Table of density of states near the Fermi level, outward shift of the neighbours and maximum shift of a host atom for titanium vacancies

I ran r2SCAN calculations in the unnamed code for 11 titanium vacancies, and the table collects the resulting density of states near the Fermi level, outward shift of the neighbours and maximum shift of a host atom.

\begin{tabular}{lrrrrr}
\hline
crystal & crystal structure & defect & DOS within 0.4 eV of the Fermi level (states/eV per atom) & mean outward shift of neighbours (Å) & max. shift of a host atom (Å) \\
\hline
HfTi2WO8 & Pmm2 & Ti vacancy (site 2 of 2), cell of 23 atoms & 0.000 & 0.16 & 0.745 \\
Hf4TiC5 & R-3m & Ti vacancy, cell of 39 atoms & 0.236 & 0.09 & 0.092 \\
TiNbCN & C2/m & Ti vacancy, cell of 31 atoms & 0.298 & 0.08 & 0.164 \\
HfTi2N3 & P-3m1 & Ti vacancy, cell of 23 atoms & 0.326 & 0.09 & 0.110 \\
ZrTiN2 & P4/mmm & Ti vacancy, cell of 31 atoms & 0.399 & 0.13 & 0.138 \\
TiPdSi2 & Pmc2\_1 & Ti vacancy, cell of 31 atoms & 0.423 & -0.06 & 0.120 \\
Ti4Al2WC3 & R3m & Ti vacancy (site 3 of 4), cell of 39 atoms & 0.453 & 0.08 & 0.080 \\
Ti8C5 & R-3m & Ti vacancy (3-fold site), cell of 25 atoms & 0.567 & 0.09 & 0.087 \\
Ti6Ga2C & P4/mmm & Ti vacancy (12-fold site), cell of 35 atoms & 0.905 & -0.03 & 0.206 \\
TiW & P2\_1/m & Ti vacancy, cell of 31 atoms & 1.145 & -0.04 & 0.257 \\
Ti3Sn & Cu3Au type & Ti vacancy, cell of 31 atoms & 1.353 & 0.00 & 0.018 \\
\hline
\end{tabular}

The density of states near the Fermi level is highest for the Ti vacancy in Ti3Sn, with 1.353 states/eV per atom, and lowest for the Ti vacancy in HfTi2WO8, with 0.000 states/eV per atom. Crystals with a higher density of states near the Fermi level tend to have a smaller outward shift of the neighbours, though this is a tendency rather than a strict rule. The Ti vacancy in Ti3Sn goes against this. Its density of states near the Fermi level is higher than that of the Ti vacancy in TiPdSi2 (1.353 states/eV per atom against 0.423 states/eV per atom), yet its outward shift of the neighbours is larger (0.00 Å against -0.06 Å). Splitting the table helps here: the 3 crystals that contain hafnium average 0.187 states/eV per atom in density of states near the Fermi level, the others 0.693 states/eV per atom.